## Calculated values of change in volume per atom and distance to the site's neighbours for point defects in crystals that contain carbon

Using PET-OMat-S+D3(BJ) in UPET 0.3.1, we calculated the change in volume per atom and distance to the site's neighbours of 15 point defects in crystals that contain carbon, which the table below summarizes.

| crystal | crystal structure | defect | change in volume (%) | mean distance to neighbours (Å) |
|---|---|---|---|---|
| LaCO | C2/m | Gd-doped, cell of 24 atoms | -1.79 | 2.3371 |
| SiC | P6_3mc | 4.17% Ge | 3.27 | 2.1681 |
| GeC | P6_3mc | Bi-doped, −2% biaxial strain in the (0001) plane, cell of 32 atoms | 1.32 | 2.1443 |
| Si7SnC8 | Cm | Sb-doped, cell of 32 atoms | 2.54 | 2.0862 |
| ZrSiC2 | P3m1 | 8.33% Nb | -0.57 | 2.0524 |
| Si4GeC5 | P3m1 | Al-doped, cell of 40 atoms | 0.23 | 1.9648 |
| SiC3 | R3m | P-doped, −0.75% biaxial strain in the (0001) plane, cell of 28 atoms | 1.60 | 1.9357 |
| Sr2SiCN4 | C2/m | Sb-doped, cell of 32 atoms | 0.22 | 1.9201 |
| Zr3Si5C8 | P-4 | P-doped, cell of 32 atoms | -0.58 | 1.8610 |
| C | diamond | Ga-doped, cell of 54 atoms | 3.28 | 1.8106 |
| NaAlH2CO5 | Imma | P-doped, cell of 40 atoms | 3.23 | 1.7641 |
| Si3C5 | P-43m | N-doped, cell of 32 atoms | -3.45 | 1.6264 |
| K2PtC2 | P-3m1 | 8.33% B | 1.31 | 1.3910 |
| Na2CO3 | C2/m | B-doped, cell of 48 atoms | 0.51 | 1.3730 |
| LiCSN | P6_3mc | 12.5% O | 1.33 | 1.1748 |

The distance to the site's neighbours is largest for Gd-doped LaCO (2.3371 Å) and smallest for LiCSN with 12.5% O (1.1748 Å). Ordering the crystals by distance to the site's neighbours does not produce a recognizable trend in the change in volume per atom. Sb-doped Si7SnC8 and ZrSiC2 with 8.33% Nb have nearly the same distance to the site's neighbours (2.0862 Å and 2.0524 Å) but clearly different values of the change in volume per atom (2.54 % and -0.57 %).